## Computed volume per atom and formation energy of crystals of space group P-4m2

Using UPET 0.3.1 with PET-MAD-S 1.6+D3(BJ), we calculated the volume per atom and formation energy of 17 crystals of space group P-4m2, and the results are collected in the table. The mean atomic mass needs no calculation beyond the formula itself.

| crystal | volume per atom (Å³) | formation energy (eV/atom) | mean atomic mass (u) |
|---|---|---|---|
| GeSnC2 | 13.81 | 0.5812 | 53.8 |
| GaIn7Sb8 | 33.65 | -0.2005 | 115.5 |
| GaIn5N6 | 14.69 | -0.2222 | 60.7 |
| In2SbAs | 31.06 | -0.2631 | 106.6 |
| In4SbAsP2 | 28.10 | -0.2941 | 89.7 |
| Ga2SbAs | 25.35 | -0.3023 | 84.0 |
| In3CuP2Te2 | 27.42 | -0.3396 | 90.6 |
| GaIn5As6 | 27.04 | -0.3679 | 91.1 |
| GaIn5P6 | 24.40 | -0.3730 | 69.1 |
| B2PN | 8.53 | -0.4858 | 16.7 |
| ZnCdTe2 | 31.10 | -0.5453 | 108.2 |
| Cd2TeSe | 31.42 | -0.6291 | 107.8 |
| HgICl | 33.78 | -0.6711 | 121.0 |
| MgZnTe2 | 30.40 | -0.8006 | 86.2 |
| CdZnS2 | 21.95 | -0.9425 | 60.5 |
| Ba2Ti2N3F3 | 13.61 | -2.5603 | 46.9 |
| Ba2Zr2N3F3 | 15.68 | -2.6222 | 55.6 |

Among all entries, HgICl shows the largest volume per atom (33.78 Å³) and B2PN the smallest (8.53 Å³). In general, a higher mean atomic mass goes with a larger volume per atom in this table.

Consider GaIn5As6 and MgZnTe2. Although the mean atomic mass of GaIn5As6 is higher (91.1 u against 86.2 u), its volume per atom is smaller: 27.04 Å³ against 30.40 Å³. Averaged over the 4 crystals that contain nitrogen, the volume per atom is 13.13 Å³. For the rest, it is 27.65 Å³. For GaIn5N6 14.69 Å³, GaIn5P6 24.40 Å³, GaIn5As6 27.04 Å³, where one element moves down its group, the volume per atom goes up at every step.